Crystals that contain oxygen: minimum direct gap and effective hole mass

We report the minimum direct gap and effective hole mass of 18 crystals that contain oxygen, calculated at the LDA level with GPAW 26.7.0. The structures used here come from relaxations with PBE. Mean atomic masses follow directly from the chemical formulae and were not computed.

```
crystal	structure	minimum direct gap (eV)	mean atomic mass (u)	hole mass (mₑ)
GeTeO4	Cmmm	1.53	44.0	0.560
NbBiO4	P-4m2	0.94	61.0	0.670
TaNbH2O6	R3	2.90	37.2	1.029
BaSrHf2O6	Fm-3m	3.48	67.8	1.219
Si3SnO8	Immm	2.99	27.6	1.376
CaYGaO4	I4mm	4.11	37.5	1.393
GeSnO4	P-42_1m	0.54	42.6	1.469
TiSi3O8	Immm	1.49	21.7	1.499
TiGeO4	P-42_1m	1.32	30.7	1.701
Zr2SiGeO8	Cmmm	1.10	34.3	1.751
LuAlO3	R3c	5.02	50.0	1.771
NbGaO4	Cmmm	1.47	37.8	1.825
HfGeO4	P-42_1m	2.12	52.5	1.919
Zr3GeO8	P2/m	1.95	39.5	1.964
HfMoO5	Pm	0.93	50.6	1.990
GeO2	P6_322	3.14	34.9	2.301
Hf2TiSiO8	Cmm2	2.02	46.7	2.367
HfSi2GeO8	Cm	3.61	36.3	4.184
```

The largest effective hole mass in the table belongs to HfSi2GeO8 (4.184 mₑ), the smallest to GeTeO4 (0.560 mₑ). Within this table, minimum direct gap gives little indication of effective hole mass. The 5 crystals that contain hafnium have a mean effective hole mass of 2.336 mₑ, the others 1.485 mₑ.